**Change in volume per atom, distance to the site's neighbours and maximum gap near the Fermi level of point defects in crystals that contain oxygen: calculated values**

Calculations with HISS in the unnamed code gave the change in volume per atom, distance to the site's neighbours and maximum gap near the Fermi level for 7 point defects in crystals that contain oxygen, which are tabulated below.

\begin{tabular}{lrrrrr}
\hline
crystal & crystal structure & defect & change in volume (\%) & mean distance to neighbours (Å) & max. gap near the Fermi level (eV) \\
\hline
SrWO4 & I4\_1/a & K-doped, cell of 24 atoms & 2.5 & 2.71 & 5.5 \\
Ta2O5 & Cmmm & 5\% Se & 2.0 & 2.58 & 3.0 \\
Y2O3 & Ia-3 & Si-doped, cell of 40 atoms & 2.3 & 2.50 & 3.0 \\
PbO2 & Pa-3 & In-doped, cell of 24 atoms & -0.5 & 2.18 & 0.9 \\
MgWO4 & P2/c & 12.5\% Cu & 0.0 & 2.09 & 4.6 \\
LiNbO2 & P6\_3/mmc & V-doped, cell of 32 atoms & -1.7 & 2.07 & 2.1 \\
TiO2 & I4\_1/amd & 5.56\% Pd & 0.1 & 1.95 & 4.2 \\
\hline
\end{tabular}

Among these crystals, the distance to the site's neighbours was largest for K-doped SrWO4, with 2.71 Å, and smallest for TiO2 with 5.56% Pd, with 1.95 Å. Crystals with a larger distance to the site's neighbours mostly showed a larger change in volume per atom as well. One deviation concerned In-doped PbO2 and TiO2 with 5.56% Pd. Although In-doped PbO2 had the larger distance to the site's neighbours, with 2.18 Å against 1.95 Å, its change in volume per atom (−0.5 %) was smaller than that of TiO2 with 5.56% Pd (0.1 %). Despite a similar distance to the site's neighbours, 2.09 Å for MgWO4 with 12.5% Cu and 2.07 Å for V-doped LiNbO2, their change in volume per atom differed markedly, at 0.0 % and −1.7 %.